**Computed density and volume per atom for crystals that contain silicon**

Using MEAM in LAMMPS 22 Jul 2025, we calculated the density and volume per atom of 15 crystals that contain silicon, and the results are listed below. The column for mean atomic mass is taken from the formula of each crystal, not from the calculations.

```
crystal            density (g/cm³)  volume per atom (Å³)  mean atomic mass (u)
SiC (Iba2)                     3.4                 9.675                    20
SiC (P3m1)                     3.2                10.352                    20
SiC (P6_3mc)                   3.2                10.353                    20
SiC (zinc blende)              3.2                10.357                    20
SiC (Pmm2)                     3.2                10.558                    20
Si5C3 (Pm)                     2.9                12.621                    22
Si5C3 (Cm)                     2.9                12.688                    22
Si5C3 (P-43m)                  2.9                12.809                    22
Si2C (C2/m)                    2.8                13.304                    23
Si7C (R3)                      2.8                15.602                    26
Si3C (P-4m2)                   2.6                15.246                    24
Si3C (R3m)                     2.6                15.281                    24
Si4C (C2/m)                    2.6                15.900                    25
Si5C (I-4m2)                   2.5                16.767                    25
Si5C (Imm2)                    2.5                16.778                    25
```

Of all entries, Si5C (Imm2) has the largest volume per atom at 16.778 Å³, and SiC (Iba2) has the smallest volume per atom at 9.675 Å³. In most cases, the crystals with a larger volume per atom show a lower density. Counterexample: Si7C, volume per atom 15.602 Å³, density 2.8 g/cm³, against Si3C (P-4m2), volume per atom 15.246 Å³, density 2.6 g/cm³. The volume per atom is larger for Si7C, the density higher. Comparing Si7C and Si3C (P-4m2), Si7C needs more volume per atom but still ends up denser. The heavier atoms of Si7C (26 u on average, versus 24 u) are what does it, since density is mean atomic mass divided by volume per atom.